## Data for crystals that contain boron: calculated band gaps

This table collects calculated band gaps for 17 crystals that contain boron. The method throughout is HSE06, and the program is PySCF 2.15.1. Before these calculations, the structures had been relaxed with another method, r2SCAN. The mean atomic mass listed here follows from the formula alone and is not an output of the calculations.

```
crystal            mean atomic mass (u)  band gap (eV)
BN (zinc blende)                     12           5.95
BP (zinc blende)                     21           2.10
BP (wurtzite)                        21           1.83
Sc2AlBN4 (Pm)                        23           3.24
B2AsN (P-4m2)                        28           0.93
AlGa2BN4 (Pm)                        29           4.18
ScGa2BN4 (P3m1)                      31           3.15
B2AsP (R3m)                          32           1.81
YGa2BN4 (P3m1)                       37           2.63
InBN2 (P-6m2)                        38           0.00
AlIn2BN4 (Pm)                        40           1.98
BAs (zinc blende)                    43           1.92
In3BN4 (P3m1)                        51           1.00
B2SbAs (R3m)                         55           1.35
InB3As4 (P-43m)                      56           0.65
TaSi2B (P3m1)                        62           0.00
In3BAs2P2 (Pmm2)                     71           0.60
```

As a rule, crystals with a higher mean atomic mass have a smaller band gap, though the tendency is not strict. AlIn2BN4 and B2AsN show an exception. The mean atomic mass is higher for AlIn2BN4 (40 u, against 28 u for B2AsN), yet the band gap of AlIn2BN4 is larger: 1.98 eV against 0.93 eV. Another case that does not follow the tendency involves ScGa2BN4 and BP (wurtzite). With 31 u, the mean atomic mass of ScGa2BN4 is higher than the 21 u of BP (wurtzite), while the band gap of ScGa2BN4 is larger, 3.15 eV against 1.83 eV.